## Comparing formation energy and volume per atom among crystals that contain gallium

For 11 crystals that contain gallium, we collect here the formation energy and volume per atom as calculated with SevenNet-0 using SevenNet. The mean atomic mass is included for reference. It follows from the formula and is not an outcome of the calculations.

```
crystal,structure,mean atomic mass (u),formation energy (eV/atom),volume per atom (Å³)
Sc6Al3GaB2N12,P31m,25.4,-1.186,11.70
Ga3AlN4,Cm,36.5,-0.754,11.44
AlGaIn2N4,Pm,47.8,-0.385,13.43
Al2Ga3InAs6,Cm,69.0,-0.374,24.63
Ga8SbP7,Cm,56.0,-0.370,21.69
AlGa2In2As5,R3m,77.1,-0.313,26.06
GaIn2As3,Cc,87.4,-0.261,27.58
Ga2Ni2Sn,P4/mbm,75.1,-0.234,15.00
Ga3PN2,Imm2,44.7,-0.182,14.83
Ga4Sb3As,R3m,89.9,-0.175,28.41
GaIn3Sb2As2,P3m1,100.9,-0.156,31.45
```

There is a general trend for the formation energy to be higher where the mean atomic mass is higher. Al2Ga3InAs6 does not fit this tendency: its mean atomic mass is higher than that of Ga3PN2 (69.0 u against 44.7 u), yet its formation energy is lower (-0.374 eV/atom against -0.182 eV/atom). The highest formation energy in the table belongs to GaIn3Sb2As2 (-0.156 eV/atom), and the lowest to Sc6Al3GaB2N12 (-1.186 eV/atom).